The following 12 crystals that contain oxygen were calculated with PBE. The program was GPAW 26.7.0 with local orbitals. The table shows their maximum atomic spin moments. The column for mean atomic mass is taken from the formula alone, not from the calculations.

\begin{tabular}{lrrr}
\hline
crystal & structure & max. spin moment of an atom (μB) & mean atomic mass (u) \\
\hline
MnSO4 & Cmcm & 4.5 & 25.17 \\
MnIrBi2O6 & P4mm & 3.8 & 76.11 \\
FeIrBi2O6 & P4mm & 3.6 & 76.20 \\
Fe3TeO6 & R3 & 3.6 & 39.11 \\
MgCoO2 & Ama2 & 2.5 & 28.81 \\
CoIrBi2O6 & P4mm & 2.2 & 76.51 \\
MgMo2P2O10 & P1 & 1.7 & 29.21 \\
Ti2NbVO8 & C222 & 1.5 & 30.63 \\
TiVO4 & I-4m2 & 0.9 & 27.13 \\
CdCuGe2O6 & R3 & 0.6 & 41.72 \\
MgCuO2 & Ama2 & 0.5 & 29.96 \\
IrWO5 & Amm2 & 0.0 & 65.15 \\
\hline
\end{tabular}

Here the maximum atomic spin moment does not follow the mean atomic mass in any clear way. Of all entries, MnSO4 has the largest maximum atomic spin moment (4.5 μB). At the other end stands IrWO5, with 0.0 μB. Of the crystals listed, 3 contain bismuth. Their mean maximum atomic spin moment is 3.2 μB. The mean for the remainder is 1.8 μB.